### Results for point defects in crystals that contain niobium: density of states near the Fermi level, distance to the site's neighbours and change in volume per atom

The following 18 point defects in crystals that contain niobium were calculated with PBE in the unnamed code. The table gives their density of states near the Fermi level, distance to the site's neighbours and change in volume per atom.

| crystal | crystal structure | defect | DOS within 0.4 eV of the Fermi level (states/eV per atom) | mean distance to neighbours (Å) | change in volume (%) |
|---|---|---|---|---|---|
| HfNbW2C3 | R3m | Mo-doped, cell of 28 atoms | 0.34 | 2.163 | -0.87 |
| NbV2C3 | P-3m1 | 25% W | 0.49 | 2.171 | 2.64 |
| Ta3Nb2C5 | R-3m | Al-doped, cell of 40 atoms | 0.32 | 2.194 | -0.63 |
| Hf2Nb3WN6 | P3m1 | 16.7% Ta | 0.32 | 2.199 | -0.02 |
| TaNb2N3 | Amm2 | 11.1% W | 0.08 | 2.204 | -0.28 |
| NbN | WC type | 5.56% C, −0.5% biaxial strain in the (0001) plane | 0.18 | 2.229 | -0.05 |
| TaNb3C3 | R3m | Zr-doped, cell of 28 atoms | 0.41 | 2.237 | 1.05 |
| Hf5NbCN5 | P3m1 | V-doped, cell of 36 atoms | 0.32 | 2.265 | -1.06 |
| TaNbC2 | R-3m | Zr-doped, cell of 28 atoms | 0.33 | 2.288 | 0.92 |
| HfNbAlC | P-6m2 | 8.33% Zr | 0.32 | 2.289 | 0.76 |
| ScNb2VB4 | Amm2 | Mn-doped, cell of 32 atoms | 0.47 | 2.311 | -0.55 |
| NbMo2CN2 | P3m1 | F-doped, cell of 24 atoms | 0.43 | 2.326 | 1.64 |
| TiNbCo4 | F-43m | Ni-doped, cell of 24 atoms | 1.51 | 2.375 | 0.13 |
| TaNbCoRu5 | Immm | V-doped, cell of 32 atoms | 1.12 | 2.668 | -0.86 |
| NbVW2 | P2/m | 12.5% Re | 0.71 | 2.733 | -0.58 |
| NbAs2 | I4/mmm | 11.1% Ti | 0.48 | 2.807 | -0.46 |
| TiNbAl6 | Cmmm | 4.17% Sn | 0.30 | 2.904 | 1.29 |
| Nb6AlSiC4 | P-6m2 | Pb-doped, cell of 48 atoms | 0.42 | 3.054 | 1.11 |

NbV2C3 with 25% W shows the largest change in volume per atom in the table (2.64 %). The smallest change in volume per atom belongs to V-doped Hf5NbCN5 (-1.06 %). Knowing the distance to the site's neighbours of a crystal here says little about its change in volume per atom. For NbV2C3 with 25% W and Al-doped Ta3Nb2C5, the distance to the site's neighbours hardly differs (2.171 Å against 2.194 Å), whereas the change in volume per atom differs markedly (2.64 % against -0.63 %).